Each of the 6 point defects in crystals that contain zinc in the table has its change in volume per atom, distance to the site's neighbours and maximum gap near the Fermi level from a calculation with HSE06, run in the unnamed code.

```
crystal     crystal structure                      defect  change in volume (%)  mean distance to neighbours (Å)  max. gap near the Fermi level (eV)
ZnAg2SiTe4                I-4  Bi-doped, cell of 40 atoms                 2.360                           2.9313                                 0.9
ZnS                  wurtzite                      25% Te                10.592                           2.5806                                 1.2
Zn3P2                P4_2/nmc  Ag-doped, cell of 40 atoms                 0.252                           2.5027                                 0.9
ZnSnO3                    R-3  Se-doped, cell of 40 atoms                 2.302                           2.4907                                 1.5
ZrZnN2                   P3m1   P-doped, cell of 36 atoms                 2.706                           2.4707                                 2.8
ZnWO4                    P2/c  Hf-doped, cell of 24 atoms                 1.191                           2.0877                                 4.4
```

Ag-doped Zn3P2 and P-doped ZrZnN2 have nearly the same distance to the site's neighbours, 2.5027 Å and 2.4707 Å, but clearly different maximum gaps near the Fermi level: 0.9 eV and 2.8 eV. There is a tendency for the maximum gap near the Fermi level to be smaller in crystals whose distance to the site's neighbours is larger. ZnS with 25% Te and Ag-doped Zn3P2 go against the tendency. With 2.5806 Å against 2.5027 Å, the distance to the site's neighbours of ZnS with 25% Te is larger, while its maximum gap near the Fermi level, 1.2 eV, is larger than that of Ag-doped Zn3P2, 0.9 eV.